# Density, maximum zone-centre phonon frequency without LO shift, mean nearest-neighbour distance and band gap computed for crystals of space group P4/mmm that contain chlorine

Below are density, maximum zone-centre phonon frequency without LO shift, mean nearest-neighbour distance and band gap of 13 crystals of space group P4/mmm that contain chlorine. All values were calculated with PBEsol using VASP 6.6.1.

```
crystal,density (g/cm³),"max. phonon at Γ, no LO shift (cm⁻¹)",mean nearest-neighbour distance (Å),band gap (eV)
Au4BN2Cl,11.594,1376.45,1.9974,0.00
Ag4Cl3F,6.135,275.48,2.4916,0.48
In4BrCl3,5.022,163.25,3.2478,0.73
Cs2AgAsCl6,3.994,252.08,2.7096,0.00
Rb2CdPbCl6,3.683,266.46,2.8355,0.94
Cs2SrSnCl6,3.279,253.98,2.9999,1.48
Rb2ClF,3.140,173.42,3.0999,4.77
Sc2PCl3,2.866,295.99,2.5080,0.00
K2LiBiCl6,2.830,257.20,2.7528,1.50
Rb4HCl3,2.772,531.02,3.1593,3.10
BaNa4S2Cl2,2.276,320.65,2.7732,2.22
Na4BN2Cl,1.336,1629.50,2.0659,1.14
Li4BN2Cl,1.237,1660.77,1.8725,2.44
```

Where the maximum zone-centre phonon frequency without LO shift is higher, the mean nearest-neighbour distance is usually smaller. Counterexample: Rb4HCl3, maximum zone-centre phonon frequency without LO shift 531.02 cm⁻¹, mean nearest-neighbour distance 3.1593 Å, against Cs2AgAsCl6, maximum zone-centre phonon frequency without LO shift 252.08 cm⁻¹, mean nearest-neighbour distance 2.7096 Å. The maximum zone-centre phonon frequency without LO shift is higher for Rb4HCl3, the mean nearest-neighbour distance larger. The 3 crystals that contain boron have a mean maximum zone-centre phonon frequency without LO shift of 1555.57 cm⁻¹, the others one of 278.95 cm⁻¹.